Mean nearest-neighbour distance, density and formation energy of crystals of space group P3m1

For 14 crystals of space group P3m1, the table gives the mean nearest-neighbour distance, density and formation energy, as calculated with PBE in SIESTA 5.4.2. The mean atomic mass is not a calculated result. It follows from the formula.

| crystal | mean nearest-neighbour distance (Å) | density (g/cm³) | formation energy (eV/atom) | mean atomic mass (u) |
|---|---|---|---|---|
| GaInSbAs | 2.650 | 5.232 | -0.193 | 95.3 |
| Mg2Zn2SeS3 | 2.428 | 3.193 | -1.060 | 44.3 |
| K3NaAg8 | 3.102 | 5.707 | -0.037 | 83.6 |
| ZnCdTeSe | 2.624 | 5.465 | -0.418 | 96.1 |
| In3SbAsP | 2.677 | 5.077 | -0.174 | 95.4 |
| In4Sb3As | 2.810 | 5.306 | -0.140 | 112.4 |
| ZnSnN2 | 2.077 | 6.154 | 0.050 | 53.0 |
| TaNbC | 2.196 | 11.259 | -0.623 | 95.3 |
| Nb2WCN2 | 2.208 | 10.428 | -0.924 | 68.3 |
| InCuAuSn | 2.711 | 9.692 | -0.058 | 123.5 |
| ScGaN2 | 2.016 | 4.446 | -1.187 | 35.7 |
| Al3GaIn2As6 | 2.524 | 4.453 | -0.368 | 69.2 |
| AlGaCO | 1.942 | 4.139 | -0.737 | 31.2 |
| NaLiTaO2 | 2.142 | 6.261 | -1.638 | 48.6 |

In most cases, the crystal with the larger mean nearest-neighbour distance also has the higher mean atomic mass. This does not hold for K3NaAg8 and ZnCdTeSe. The mean nearest-neighbour distance of K3NaAg8, 3.102 Å, exceeds the 2.624 Å of ZnCdTeSe, but the mean atomic mass of K3NaAg8 is lower: 83.6 u against 96.1 u. Range of the mean nearest-neighbour distance: from 1.942 Å for AlGaCO to 3.102 Å for K3NaAg8.